The table below lists the minimum optical phonon frequency and Young's modulus of 9 crystals of three elements, calculated at the revPBE level with SIESTA.

| crystal | structure | min. optical phonon at Γ (cm⁻¹) | Young's modulus (GPa) |
|---|---|---|---|
| LiBiO3 | R-3 | 82 | 53.9 |
| Al3Sb2As | Imm2 | 68 | 80.9 |
| MgZnF4 | Cmmm | 67 | 105.1 |
| Al3As2P | P3m1 | 71 | 106.5 |
| Co2NiS4 | C2/m | 127 | 114.8 |
| InBP2 | P-4m2 | 118 | 133.8 |
| GaBP2 | P-4m2 | 165 | 185.4 |
| WMoN2 | P3m1 | 91 | 185.6 |
| Zr4HfN5 | I4/m | 125 | 358.4 |

The minimum optical phonon frequency ranges from 67 cm⁻¹ for MgZnF4 to 165 cm⁻¹ for GaBP2. Across the table, the minimum optical phonon frequency generally follows the Young's modulus: where the Young's modulus is higher, the minimum optical phonon frequency is usually higher too. Not all pairs follow the trend. For WMoN2, the Young's modulus is higher than for Co2NiS4 (185.6 GPa against 114.8 GPa), while the minimum optical phonon frequency of WMoN2 (91 cm⁻¹) is lower than that of Co2NiS4 (127 cm⁻¹). The Young's modulus of GaBP2 (185.4 GPa) is close to that of WMoN2 (185.6 GPa), yet the two differ markedly in minimum optical phonon frequency, with 165 cm⁻¹ against 91 cm⁻¹.